Calculations with PET-OMat-S in UPET provided the shear modulus, density and elastic constant C11 of the 11 crystals of space group R-3 that contain oxygen collected in the following table.

```json
[
  {"crystal": "VInO3", "shear modulus (GPa)": 10.5, "density (g/cm³)": 2.80, "C11 (GPa)": 38},
  {"crystal": "HfZnO3", "shear modulus (GPa)": 29.2, "density (g/cm³)": 8.17, "C11 (GPa)": 284},
  {"crystal": "Li8NbO6", "shear modulus (GPa)": 41.2, "density (g/cm³)": 3.04, "C11 (GPa)": 163},
  {"crystal": "MgRuO3", "shear modulus (GPa)": 49.6, "density (g/cm³)": 5.36, "C11 (GPa)": 189},
  {"crystal": "La2ScFeO6", "shear modulus (GPa)": 55.5, "density (g/cm³)": 6.18, "C11 (GPa)": 246},
  {"crystal": "La2TiRuO6", "shear modulus (GPa)": 60.8, "density (g/cm³)": 6.98, "C11 (GPa)": 290},
  {"crystal": "Li2NbBiO6", "shear modulus (GPa)": 69.9, "density (g/cm³)": 5.83, "C11 (GPa)": 212},
  {"crystal": "MgSnO3", "shear modulus (GPa)": 73.1, "density (g/cm³)": 5.41, "C11 (GPa)": 270},
  {"crystal": "MgGeO3", "shear modulus (GPa)": 90.5, "density (g/cm³)": 4.76, "C11 (GPa)": 332},
  {"crystal": "MgSiO3", "shear modulus (GPa)": 118.3, "density (g/cm³)": 3.68, "C11 (GPa)": 417},
  {"crystal": "Li2TaPO6", "shear modulus (GPa)": 126.1, "density (g/cm³)": 5.86, "C11 (GPa)": 335}
]
```

The values of the elastic constant C11 span the interval between 38 GPa, found for VInO3, and 417 GPa, found for MgSiO3. The table shows a tendency for the shear modulus to increase along with the elastic constant C11, such that crystals with a higher elastic constant C11 mostly have a higher shear modulus. One deviation concerns HfZnO3 and Li2NbBiO6. The elastic constant C11 is higher for HfZnO3, at 284 GPa against 212 GPa, but the shear modulus of HfZnO3, 29.2 GPa, is lower than that of Li2NbBiO6, 69.9 GPa. Another exception concerns La2TiRuO6, whose elastic constant C11 of 290 GPa is higher than the 270 GPa of MgSnO3, while its shear modulus of 60.8 GPa is nonetheless lower than the 73.1 GPa of MgSnO3. In the series MgSiO3 417 GPa, MgGeO3 332 GPa, MgSnO3 270 GPa, a single element is replaced by the next one down its group of the periodic table, and the elastic constant C11 falls at each step. These calculations make no statement about whether the crystals can all be obtained, and certain of them are known only as computed structures.